**Lattice thermal conductivity at 300 K and lattice parameter a across a set of crystals with the rock-salt structure**

The values in this table were calculated, not taken from elsewhere: lattice thermal conductivity at 300 K and lattice parameter a for 11 crystals with the rock-salt structure, from PET-MAD-S 1.6 runs in UPET.

```
crystal	lattice thermal conductivity at 300 K (W/(m K))	a (Å)
BaTe	8	7.0438
SrTe	10	6.6899
BaSe	9	6.6363
CaTe	9	6.3861
SrSe	16	6.2701
NaCl	5	5.6026
MgSe	11	5.4762
CaO	26	4.7984
NaF	21	4.5972
MgO	53	4.2023
LiF	14	4.0053
```

There was a general tendency for a larger lattice parameter a to go with a lower lattice thermal conductivity at 300 K. One exception was SrTe: its lattice parameter a was larger than that of NaCl (6.6899 Å against 5.6026 Å), yet its lattice thermal conductivity at 300 K was higher (10 W/(m K) against 5 W/(m K)). Down one group, the lattice parameter a increased at each step, as the series CaTe 6.3861 Å, SrTe 6.6899 Å, BaTe 7.0438 Å showed. Averaged over the 3 crystals that contain tellurium, the lattice parameter a was 6.7066 Å. For the others the mean was 5.1986 Å.